Here you find calculated electron affinity, ionisation energy and band gap for 15 films with (10-10) faces. The method is HSE06, and the program is VASP 6.6.1. Before these calculations, the structures were relaxed with a different method, PBEsol.

```
crystal         crystal structure                    film  electron affinity (eV)  ionisation energy (eV)  band gap (eV)
Sn3N4(10-10)               P6_3/m                   7.6 Å                     6.0                     6.4           0.42
InAs(10-10)              wurtzite                  14.9 Å                     4.2                     5.2           1.05
LiSbTe2(10-10)              P-3m1                  14.8 Å                     4.0                     5.2           1.15
ScAlN2(10-10)                R-3m                   5.3 Å                     3.8                     5.0           1.18
ZnHgSe2(10-10)             P6_3mc                   7.2 Å                     4.3                     5.8           1.52
InP(10-10)               wurtzite                  14.4 Å                     3.8                     5.5           1.72
SiGe3(10-10)               P6_3mc         6.9 Å, H-capped                     3.2                     5.0           1.80
CdS(10-10)               wurtzite                  14.3 Å                     4.1                     6.5           2.41
HgS(10-10)                 P3_221                  11.9 Å                     4.0                     6.6           2.54
MgZnSe2(10-10)             P6_3mc                   7.1 Å                     3.9                     6.5           2.62
SnC(10-10)               wurtzite        12.3 Å, H-capped                     2.3                     5.0           2.63
ZnTe(10-10)                     –  7 Å, Te at the surface                     3.0                     5.7           2.67
SiC(10-10)                 P6_3mc        10.7 Å, H-capped                     2.1                     5.6           3.57
MgO(10-10)               wurtzite                   5.7 Å                     2.3                     6.7           4.40
SiO2(10-10)                P3_121                  10.0 Å                     3.4                     9.1           5.61
```

Of all crystals in the table, SiO2(10-10) has the largest band gap (5.61 eV). Sn3N4(10-10) has the smallest band gap (0.42 eV). Compare the electron affinity and band gap columns. Mostly, where the electron affinity is larger, the band gap is smaller. Take CdS(10-10) and ScAlN2(10-10). The electron affinity of CdS(10-10) is larger (4.1 eV vs. 3.8 eV), but its band gap is larger (2.41 eV vs. 1.18 eV). This goes against the trend. 3 crystals in the table contain silicon. Their mean band gap is 3.66 eV. For the others, the mean is 2.03 eV.